# Crystals of space group P-43m that contain carbon: calculated bulk modulus, lattice parameter a and Young's modulus

This table collects the bulk modulus, lattice parameter a and Young's modulus of 8 crystals of space group P-43m that contain carbon. Each value was calculated in SevenNet with SevenNet-l3i5.

| crystal | bulk modulus (GPa) | a (Å) | Young's modulus (GPa) |
|---|---|---|---|
| Ge7C | 61.8 | 5.517 | 53.3 |
| GeSn4C3 | 98.2 | 5.337 | 98.5 |
| Si4Ge3C | 82.8 | 5.311 | 97.0 |
| Si7C | 105.9 | 5.233 | 111.0 |
| Zr3SiC4 | 139.1 | 4.967 | 103.9 |
| SiSn3C4 | 132.8 | 4.901 | 196.8 |
| Si4GeC3 | 106.2 | 4.688 | 180.4 |
| Ti3SiC4 | 164.1 | 4.660 | 92.2 |

Among these crystals, Ge7C has the largest lattice parameter a, at 5.517 Å, and Ti3SiC4 the smallest, at 4.660 Å. In general, a higher bulk modulus goes with a smaller lattice parameter a, although the trend is not strict. One counterexample is Zr3SiC4, whose bulk modulus of 139.1 GPa is higher than that of Si4GeC3 (106.2 GPa). Its lattice parameter a of 4.967 Å is nevertheless larger than the 4.688 Å found for Si4GeC3.